### Crystals of three elements compared by formation energy and mean nearest-neighbour distance

Here we compare 12 crystals of three elements. For each one the table gives the formation energy and mean nearest-neighbour distance. The values come from SevenNet-l3i5+D3(BJ) calculations in SevenNet 0.13.0.

| crystal | structure | formation energy (eV/atom) | mean nearest-neighbour distance (Å) |
|---|---|---|---|
| Cs3NiCl5 | I4/mcm | -1.642 | 2.773 |
| NbRhPb | half-Heusler | -0.011 | 2.701 |
| La2SO2 | P-3m1 | -3.298 | 2.533 |
| AlInS3 | Cm | -0.885 | 2.371 |
| LiBeP | P4/nmm | -0.629 | 2.316 |
| TiSiS4 | P-4m2 | -0.881 | 2.212 |
| Mg3ZnO4 | P4/mmm | -2.471 | 2.108 |
| MgTiO3 | cubic perovskite | -2.558 | 2.068 |
| MgZn2O3 | Cmc2_1 | -1.870 | 1.979 |
| Ga3InO6 | R3 | -1.822 | 1.965 |
| Ga3AlN4 | Cm | -0.841 | 1.922 |
| ScSbO4 | I-4 | -2.022 | 1.898 |

At the top of the formation energy scale stands NbRhPb, with -0.011 eV/atom. At the bottom stands La2SO2, with -3.298 eV/atom. The mean nearest-neighbour distance neither rises nor falls in any clear way with the formation energy here. The mean formation energy is -2.340 eV/atom for the 6 crystals that contain oxygen and -0.815 eV/atom for all others.